Results for crystals that contain gallium: band gaps

I used VASP 6.6.1 with TPSS to calculate the band gaps for 10 crystals that contain gallium. The table gives the values I obtained. For the geometry of each crystal I used structures relaxed earlier with LDA. Unlike the other columns, the mean atomic mass comes from the formula and not from the calculations.

| crystal | structure | mean atomic mass (u) | band gap (eV) |
|---|---|---|---|
| AlGa3O6 | R3 | 33.2 | 3.8 |
| YAlGa2N4 | Pm | 38.9 | 1.7 |
| La2AlGaO6 | R-3 | 47.1 | 4.4 |
| TaGaO4 | P3_121 | 52.4 | 5.1 |
| TaGaO4 | C2 | 52.4 | 3.6 |
| GaIn2AsP2 | P3m1 | 72.7 | 0.7 |
| Al3GaSb4 | P-4m2 | 79.7 | 1.0 |
| Y6GaPbBC | P4mm | 83.3 | 0.0 |
| GaIn2Sb2As | P3m1 | 103.0 | 0.0 |
| MnGaPt | P6_3/mmc | 106.6 | 0.0 |

When I compared the band gap with the mean atomic mass, a larger band gap was most of the time linked to a lower mean atomic mass. I noticed at least one case that does not fit. With 5.1 eV, the band gap of TaGaO4 (P3_121) is larger than the 1.7 eV of YAlGa2N4, but the mean atomic mass of TaGaO4 (P3_121) is higher, at 52.4 u against 38.9 u. I split the table into the 4 crystals that contain oxygen and the rest. The first group has a mean band gap of 4.2 eV, the second one of 0.6 eV.